## Band gap and ionisation energy of films with (110) faces

All of the numbers in the following table come from calculations with PBEsol, run in Quantum ESPRESSO. They give the band gap and ionisation energy of 10 films with (110) faces.

```
crystal         crystal structure             film  band gap (eV)  ionisation energy (eV)
NaCl(110)               rock salt            4.0 Å          4.548                    6.50
ScAsO4(110)              I4_1/amd            7.1 Å          3.178                    7.82
Ba2CaMoO6(110)              Fm-3m            5.9 Å          2.592                    4.81
ZnTe(110)             zinc blende           17.1 Å          1.559                    5.11
Sn(110)                   diamond  4.6 Å, H-capped          1.329                    4.89
In2O3(110)                   C2/m            9.5 Å          0.958                    6.03
HgTe(110)             zinc blende            6.9 Å          0.721                    4.86
Zn2SO(110)                 P4/mmm            9.5 Å          0.565                    5.46
Sn4PbSe5(110)              I4/mmm            6.0 Å          0.553                    3.99
Sc3Ga2N5(110)              I4/mmm            4.4 Å          0.546                    3.87
```

Reading down the column, we find that the ionisation energy is highest for ScAsO4(110), at 7.82 eV, and lowest for Sc3Ga2N5(110), at 3.87 eV. There is a clear trend between the ionisation energy and the band gap. On the whole, the crystals with a higher ionisation energy also show a larger band gap. Not every pair follows the trend, however. Zn2SO(110) has a higher ionisation energy than Ba2CaMoO6(110), with 5.46 eV compared with 4.81 eV, but its band gap of 0.565 eV is smaller than the 2.592 eV of Ba2CaMoO6(110). The mean ionisation energy is 6.03 eV for the 4 crystals that contain oxygen and 4.87 eV for the crystals that remain. Two crystals can be alike in one property and quite different in another. Ba2CaMoO6(110) and HgTe(110) have nearly the same ionisation energy, 4.81 eV and 4.86 eV, but their band gap differs clearly, at 2.592 eV and 0.721 eV.